# Table of shear modulus and lattice parameter a for crystals of space group P4/nmm that contain bismuth

The table lists the shear modulus and lattice parameter a of 8 crystals of space group P4/nmm that contain bismuth, calculated with PBEsol in VASP.

```
crystal  shear modulus (GPa)   a (Å)
TaSiBi                  82.2  3.7132
AgBiTeO                 34.8  4.0633
LiMgBi                  20.3  4.3173
NaMgBi                  14.1  4.6853
KMgBi                   13.5  4.8701
CsZnBi                   9.5  4.8764
RbMgBi                  12.7  4.9368
CsMgBi                  11.1  4.9948
```

Where the shear modulus is higher, the lattice parameter a is mostly smaller. Compare RbMgBi and CsZnBi. The shear modulus is higher for RbMgBi (12.7 GPa) than for CsZnBi (9.5 GPa), while the lattice parameter a is larger for RbMgBi (4.9368 Å) than for CsZnBi (4.8764 Å). Dividing the table by whether the crystals contain magnesium gives 5 crystals with a mean shear modulus of 14.3 GPa and a remainder with a mean of 42.2 GPa.